The table lists the bulk modulus and volume per atom of 11 crystals that contain lead, calculated with PBE in CP2K.

| crystal | bulk modulus (GPa) | volume per atom (Å³) |
|---|---|---|
| SnPb (zinc blende) | 29 | 40.722 |
| SiSn2Pb (R3m) | 38 | 34.315 |
| PbSb (rock salt) | 44 | 32.726 |
| Pb4P (I4/mmm) | 35 | 29.255 |
| LiPbAs (P4_2/mmc) | 33 | 28.842 |
| SnPbSeS (Pmm2) | 40 | 28.584 |
| Ge7Pb (Amm2) | 52 | 26.405 |
| Ge2PbSe3 (P-3m1) | 54 | 25.191 |
| Nb6SiPb (Pm-3) | 165 | 18.106 |
| SiPbC2 (P6_3mc) | 134 | 14.273 |
| HfNbPb2O6 (P4/mmm) | 170 | 13.927 |

The largest volume per atom in the table belongs to SnPb, 40.722 Å³, the smallest to HfNbPb2O6, 13.927 Å³. Crystals with a larger volume per atom mostly have a lower bulk modulus.

Against this tendency, SiSn2Pb has a larger volume per atom than LiPbAs (34.315 Å³ against 28.842 Å³) and yet a higher bulk modulus (38 GPa against 33 GPa). The mean volume per atom is 34.540 Å³ among the 3 crystals that contain tin and 23.591 Å³ among the rest.

Calculated with PBE, volumes are usually a little larger than measured and densities a little smaller.